Calculated Fermi velocity, volume per atom and density of elemental crystals

All entries in the table come from r2SCAN+SOC calculations in the unnamed code and give the Fermi velocity, volume per atom and density of 10 elemental crystals.

| crystal | mean Fermi velocity (×10⁵ m/s) | volume per atom (Å³) | density (g/cm³) |
|---|---|---|---|
| Na (I4/mmm) | 11.2 | 37.7 | 1.0 |
| Sn (I4/mmm) | 15.9 | 27.2 | 7.2 |
| Hf (bcc) | 3.8 | 22.1 | 13.4 |
| Cd (hcp) | 14.9 | 22.0 | 8.5 |
| Nb (Fddd) | 5.8 | 18.4 | 8.4 |
| Ag (fcc) | 14.7 | 17.3 | 10.4 |
| Al (fcc) | 15.2 | 15.9 | 2.8 |
| Mo (bcc) | 8.2 | 15.7 | 10.2 |
| Pt (fcc) | 4.1 | 15.3 | 21.2 |
| Zn (hcp) | 15.1 | 14.4 | 7.6 |

Crystals with a higher density tend to have a lower Fermi velocity. The trend does not hold for Ag and Nb, among others: Ag has the higher density of the two (10.4 g/cm³ against 8.4 g/cm³) but a higher Fermi velocity (14.7 ×10⁵ m/s against 5.8 ×10⁵ m/s). For Cd and Nb, the density is almost the same, 8.5 g/cm³ and 8.4 g/cm³, whereas the Fermi velocity is clearly different, 14.9 ×10⁵ m/s and 5.8 ×10⁵ m/s.